### Computed band gap, ionisation energy and electron affinity, films that contain scandium

This table collects band gap, ionisation energy and electron affinity for 8 films that contain scandium, all obtained from LDA calculations in VASP. Before these calculations, all structures had been relaxed with PBEsol.

| crystal | crystal structure | film | band gap (eV) | ionisation energy (eV) | electron affinity (eV) |
|---|---|---|---|---|---|
| Sc2O3(0001) | R-3c | 4.7 Å | 2.52 | 4.3 | 1.760 |
| ScAlN2(11-20) | P3m1 | 10.0 Å | 2.21 | 4.6 | 2.380 |
| Sc2Al3InN6(10-10) | P31m | 14.8 Å | 2.09 | 4.6 | 2.488 |
| ScN(110) | – | 10 Å, Sc at the surface | 0.29 | 3.7 | 3.379 |
| ScAuO2(10-10) | P6_3/mmc | 13.9 Å | 1.87 | 5.5 | 3.595 |
| ScAl2InN4(11-20) | P3m1 | 5.0 Å | 1.16 | 5.0 | 3.880 |
| Sc2InCu3O6(11-20) | – | 10 Å, In at the surface | 0.99 | 4.9 | 3.920 |
| ScGaHgO4(11-20) | R3m | 6.7 Å | 1.64 | 6.6 | 5.004 |

- The band gap ranges from 0.29 eV for ScN(110) to 2.52 eV for Sc2O3(0001).
- Most crystals with a larger band gap show a smaller electron affinity.
- One exception is ScGaHgO4(11-20) against ScN(110): ScGaHgO4(11-20) has the larger band gap (1.64 eV against 0.29 eV), yet its electron affinity is larger (5.004 eV against 3.379 eV).